Listed below are 10 films with (0001) faces together with their surface energy and mean nearest-neighbour distance. These quantities were computed with EAM, and the calculations were run in LAMMPS.

| crystal | crystal structure | film | surface energy (J/m²) | mean nearest-neighbour distance (Å) |
|---|---|---|---|---|
| CoNi2(0001) | P-3m1 | 12.0 Å | 1.8 | 2.49 |
| Pd2Pt7(0001) | P-31m | 6.8 Å | 2.4 | 2.70 |
| Fe3Co2(0001) | R-3m | 12.3 Å | 2.2 | 2.41 |
| Au(0001) | hcp | 17.0 Å | 0.8 | 2.84 |
| Mg(0001) | R-3m | 13.1 Å | 0.4 | 3.15 |
| Pb(0001) | hcp | 8.7 Å | 0.3 | 3.44 |
| MgAl2(0001) | CdI2 type | 14.3 Å | 0.6 | 2.92 |
| TiNi3(0001) | P6_3/mmc | 14.6 Å | 1.7 | 2.55 |
| Al3Ni2(0001) | P-3m1 | 9.8 Å | 1.4 | 2.43 |
| Ag(0001) | hcp | 4.8 Å | 0.6 | 2.84 |

- The mean nearest-neighbour distance ranges from 2.41 Å for Fe3Co2(0001) to 3.44 Å for Pb(0001).
- A higher surface energy is, for the most part, accompanied by a smaller mean nearest-neighbour distance.
- Pd2Pt7(0001) and Al3Ni2(0001) do not follow the tendency. The surface energy is 2.4 J/m² for Pd2Pt7(0001) and 1.4 J/m² for Al3Ni2(0001), so higher for Pd2Pt7(0001), while the mean nearest-neighbour distance of Pd2Pt7(0001) (2.70 Å) is larger than that of Al3Ni2(0001) (2.43 Å).